The table lists band gap, minimum optical phonon frequency and bulk modulus for 6 crystals that contain tin. All values were calculated at the r2SCAN level with the unnamed code.

```
crystal     structure  band gap (eV)  min. optical phonon at Γ (cm⁻¹)  bulk modulus (GPa)
MgZnSn4O10       Amm2            2.1                             77.5              156.35
SnSiO4          F-43m            3.8                           -115.3              116.75
MnNiSn       P6_3/mmc            0.0                             82.9              108.16
ZrSnTe         P4/nmm            0.0                             78.3               88.10
Si4GeSn          P3m1            0.3                             64.1               78.71
Al7Sn          P4/mmm            0.0                             94.0               77.53
```

With minimum optical phonon frequency values of 77.5 cm⁻¹ and 78.3 cm⁻¹, MgZnSn4O10 and ZrSnTe are close in minimum optical phonon frequency. Their band gap differs clearly: 2.1 eV against 0.0 eV. In most cases, the higher the minimum optical phonon frequency, the smaller the band gap. MgZnSn4O10 departs from the tendency relative to Si4GeSn: minimum optical phonon frequency 77.5 cm⁻¹ against 64.1 cm⁻¹, band gap 2.1 eV against 0.3 eV. Its band gap is thus larger although its minimum optical phonon frequency is higher. Negative values in the phonon frequency table denote imaginary frequencies. A structure with an imaginary frequency is not stable in the given form.